# Results for crystals of space group R3m: minimum optical phonon frequency, maximum zone-centre phonon frequency without LO shift and mean nearest-neighbour distance

This table contains 8 crystals of space group R3m. Their minimum optical phonon frequency, maximum zone-centre phonon frequency without LO shift and mean nearest-neighbour distance were not taken from experiment but calculated with r2SCAN in the unnamed code.

| crystal | min. optical phonon at Γ (cm⁻¹) | max. phonon at Γ, no LO shift (cm⁻¹) | mean nearest-neighbour distance (Å) |
|---|---|---|---|
| MgSiN2 | 214.0 | 1066 | 1.779 |
| InBSbP | 68.3 | 678 | 2.199 |
| Al2GaIn2N5 | 61.4 | 809 | 1.946 |
| AlCuSeS | 60.1 | 530 | 2.266 |
| Al5SbAsP3 | 52.0 | 454 | 2.413 |
| Ga4In3As7 | 29.8 | 272 | 2.492 |
| Ge11Pb3 | 23.4 | 270 | 2.531 |
| AgSbS2 | 15.1 | 316 | 2.570 |

A tendency is seen for the minimum optical phonon frequency to be lower where the mean nearest-neighbour distance is larger. An exception to this tendency is InBSbP: its mean nearest-neighbour distance is larger than that of Al2GaIn2N5 (2.199 Å against 1.946 Å), yet its minimum optical phonon frequency is higher (68.3 cm⁻¹ against 61.4 cm⁻¹). The mean nearest-neighbour distance ranges from 1.779 Å for MgSiN2 to 2.570 Å for AgSbS2.